This table holds calculated band gaps for 16 crystals that contain nitrogen. The method was PBE0@PBE, run in GPAW. The geometries were not relaxed in these runs. They had been relaxed with r2SCAN before. The column of mean atomic mass is not output of the calculations. It is taken from the formula.

| crystal | structure | mean atomic mass (u) | band gap (eV) |
|---|---|---|---|
| NbAgN2 | R-3m | 57.20 | 2.644 |
| RbNbN2 | R-3m | 51.60 | 2.455 |
| In3BN4 | Pm | 51.41 | 1.666 |
| CaSnN2 | R-3m | 46.70 | 1.853 |
| AlGa4InN6 | Cm | 42.06 | 3.562 |
| AlGa5N6 | P31m | 38.30 | 4.228 |
| Al2InN3 | Cmc2_1 | 35.13 | 4.125 |
| AgNO3 | R-3c | 33.97 | 4.188 |
| Y2AlBN4 | Cm | 33.95 | 3.601 |
| LiNbN2 | R-3m | 31.96 | 2.606 |
| Si5GeN8 | R-3m | 23.22 | 4.479 |
| KNO3 | R3m | 20.22 | 5.958 |
| CaMgHN | Imma | 19.85 | 3.775 |
| Al5BN6 | P3m1 | 19.15 | 6.237 |
| B2PN | P-4m2 | 16.65 | 2.744 |
| AlB5N6 | P3m1 | 13.76 | 5.500 |

For Al5BN6, the band gap is 6.237 eV. No other crystal here reaches that. At the other end stands In3BN4, with 1.666 eV. In most pairs of crystals, the one with the higher mean atomic mass has the smaller band gap. AlGa5N6 and B2PN break the tendency. With 38.30 u, the mean atomic mass of AlGa5N6 is higher than the 16.65 u of B2PN. Its band gap, 4.228 eV, is larger than the 2.744 eV of B2PN.